**Crystals that contain vanadium: volume per atom and density**

To get a feel for how such data can be read, we start from a table of 10 crystals that contain vanadium. Their volume per atom and density were calculated with PET-OMat-S in UPET. The mean atomic mass is listed only for comparison, since it can be found from the formula without any calculation.

<table>
<tr><th>crystal</th><th>structure</th><th>volume per atom (Å³)</th><th>density (g/cm³)</th><th>mean atomic mass (u)</th></tr>
<tr><td>Li8VO6</td><td>R-3</td><td>8.389</td><td>2.67</td><td>13.50</td></tr>
<tr><td>VCrW2N4</td><td>P2/m</td><td>9.383</td><td>11.65</td><td>65.83</td></tr>
<tr><td>VMo2N3</td><td>P-6m2</td><td>9.617</td><td>8.20</td><td>47.48</td></tr>
<tr><td>VAlO3</td><td>R-3</td><td>9.745</td><td>4.29</td><td>25.18</td></tr>
<tr><td>V5SiB2</td><td>I4/mcm</td><td>11.243</td><td>5.62</td><td>38.05</td></tr>
<tr><td>Ta2VO6</td><td>P4_2/mnm</td><td>12.035</td><td>7.80</td><td>56.54</td></tr>
<tr><td>La2ScVO6</td><td>P4/mmm</td><td>12.968</td><td>6.01</td><td>46.97</td></tr>
<tr><td>V2CuO6</td><td>P-1</td><td>13.723</td><td>3.51</td><td>29.05</td></tr>
<tr><td>TiVGe4</td><td>F222</td><td>15.522</td><td>6.94</td><td>64.89</td></tr>
<tr><td>TiTa2VGe4</td><td>P2/m</td><td>17.412</td><td>8.96</td><td>93.90</td></tr>
</table>

Of all the crystals listed, VCrW2N4 has the highest density (11.65 g/cm³) and Li8VO6 the lowest (2.67 g/cm³). The density and the mean atomic mass generally go up together here: where the density is higher, the mean atomic mass is usually higher too. An exception can be found in VMo2N3 and TiVGe4. With 8.20 g/cm³, VMo2N3 has a higher density than TiVGe4 with 6.94 g/cm³, yet its mean atomic mass (47.48 u) is lower than the mean atomic mass of TiVGe4 (64.89 u). The atoms of TiVGe4 weigh more than those of VMo2N3, yet TiVGe4 is less dense. The explanation lies in the space they occupy: each atom of TiVGe4 has 15.522 Å³, while in VMo2N3 it has 9.617 Å³. Since density is mean atomic mass over volume per atom, the extra room outweighs the extra mass. The mean density is 4.86 g/cm³ for the 5 crystals that contain oxygen and 8.27 g/cm³ for the crystals that remain.

These results do not tell us whether all of the crystals can really be made. Some of them have so far appeared only in calculations.